Using VASP 6.6.1 at the TM level, we have calculated the maximum atomic spin moment and formation energy of 10 crystals of three elements, and the table below sets them side by side.

```
crystal            max. spin moment of an atom (μB)  formation energy (eV/atom)
NbCo2Pt (Heusler)                              1.39                       −0.15
NbCo2Ir (Heusler)                              1.56                       −0.06
RePbF6 (R-3m)                                  2.47                       −2.20
BaReF6 (R-3m)                                  2.47                       −2.85
CaReF6 (R-3m)                                  2.47                       −2.71
SrReF6 (R-3m)                                  2.48                       −2.80
Fe2CoSn (F-43m)                                2.71                       −0.09
Fe2NiSn (F-43m)                                2.75                       −0.12
Fe2PtSn (F-43m)                                2.90                       −0.17
Fe2IrSn (F-43m)                                2.91                       −0.10
```

- In the table, Fe2IrSn has the largest maximum atomic spin moment and NbCo2Pt the smallest, with values of 2.91 μB and 1.39 μB respectively.
- The formation energy does not appear to follow the maximum atomic spin moment in any clear way across this table.
- If we separate out the 3 crystals that contain cobalt, their mean maximum atomic spin moment comes to 1.89 μB, compared with 2.64 μB for the others.